The table below lists surface energy, electron affinity, minimum direct gap and ionisation energy for 9 films that contain sulfur. All values were calculated with PBEsol in VASP 6.6.1.

```
crystal,crystal structure,film,surface energy (J/m²),electron affinity (eV),minimum direct gap (eV),ionisation energy (eV)
Mg3ZnS4(11-20),R-3m,3.6 Å,0.416,3.185,3.15,6.333
ZnS(11-20),P6_3mc,7.6 Å,0.491,3.510,2.66,6.165
CdZnS2(110),I-42d,7.9 Å,0.462,4.033,2.00,6.031
HfSnS3(010),Pnma,7.4 Å,0.581,4.423,1.62,5.958
MgZn3HgS5(11-20),R3m,7.8 Å,0.419,4.005,1.93,5.930
Ga2In2Te5S(010),Cm,8.3 Å,0.289,4.116,1.27,5.357
CuBiS2(010),Pnma,9.7 Å,0.413,4.280,0.90,4.785
GePbSeS(100),Pmn2_1,6.1 Å,0.440,4.037,0.87,4.464
BaS(11-20),NiAs type,10.9 Å,0.653,2.296,1.69,3.984
```

Mg3ZnS4(11-20) comes out with the largest minimum direct gap, 3.15 eV. At the other end is GePbSeS(100), with 0.87 eV. Crystals with a higher ionisation energy mostly have a larger minimum direct gap as well. It is a tendency, not a strict rule. Compare Ga2In2Te5S(010) with BaS(11-20). Ga2In2Te5S(010) has the higher ionisation energy of the two, 5.357 eV against 3.984 eV. Its minimum direct gap is still smaller, 1.27 eV against 1.69 eV. Averaged over the 4 crystals that contain zinc, the minimum direct gap is 2.44 eV. For the rest it is 1.27 eV.